### Band gaps in crystals with the rock-salt structure

Using VASP 6.6.1 and G0W0@PBEsol, I worked out the band gaps of 14 crystals with the rock-salt structure. The results are gathered in the table. The geometries were relaxed beforehand, using PBE. The mean atomic mass in the table follows from the formula alone, not from any calculation.

| crystal | mean atomic mass (u) | band gap (eV) |
|---|---|---|
| PbSe | 143.1 | 0.72 |
| BaTe | 132.5 | 2.64 |
| PbS | 119.6 | 0.76 |
| BaSe | 108.2 | 3.22 |
| GeTe | 100.1 | 0.38 |
| BaS | 84.7 | 3.55 |
| BaO | 76.7 | 3.37 |
| ZnO | 40.7 | 2.12 |
| NaCl | 29.2 | 7.68 |
| KF | 29.0 | 9.54 |
| CaO | 28.0 | 5.97 |
| MgO | 20.2 | 6.87 |
| NaH | 12.0 | 5.97 |
| LiH | 4.0 | 4.73 |

The band gaps range from 0.38 eV for GeTe up to 9.54 eV for KF. Crystals with a higher mean atomic mass mostly turn out to have a smaller band gap.

The rule does not hold for NaCl compared with LiH. Its mean atomic mass is higher (29.2 u versus 4.0 u), but its band gap is larger (7.68 eV versus 4.73 eV). Here only one element changes, going down a group, and the band gap shows no steady trend: BaO 3.37 eV, BaS 3.55 eV, BaSe 3.22 eV, BaTe 2.64 eV.